Crystals that contain tin compared by volume per atom, formation energy and band gap

Calculated values of volume per atom, formation energy and band gap are tabulated for 9 crystals that contain tin. The method is PBEsol and the program GPAW.

| crystal | structure | volume per atom (Å³) | formation energy (eV/atom) | band gap (eV) |
|---|---|---|---|---|
| BaTi2SnO6 | Imm2 | 12.71 | -2.76 | 1.4 |
| Ta3Sn | Pm-3n | 18.21 | -0.09 | 0.0 |
| PtSnSeS3 | Ima2 | 22.62 | -0.43 | 0.4 |
| SnSb | rock salt | 27.99 | -0.03 | 0.0 |
| CaHfSnPbO6 | Pmm2 | 13.70 | -2.38 | 3.3 |
| ZrSnPb2Se6 | Cm | 31.14 | -0.55 | 0.6 |
| Si5Sn | I-4m2 | 22.17 | 0.09 | 0.2 |
| GeSn | Pmna | 28.40 | 0.05 | 0.0 |
| Si3Sn2Pb3 | Cm | 30.45 | 0.33 | 0.0 |

On the whole, the formation energy is lower where the band gap is larger. Si5Sn and Ta3Sn go against this: Si5Sn has the larger band gap (0.2 eV against 0.0 eV), yet its formation energy is higher (0.09 eV/atom against -0.09 eV/atom).

With PBEsol, calculated band gaps tend to come out smaller than those measured.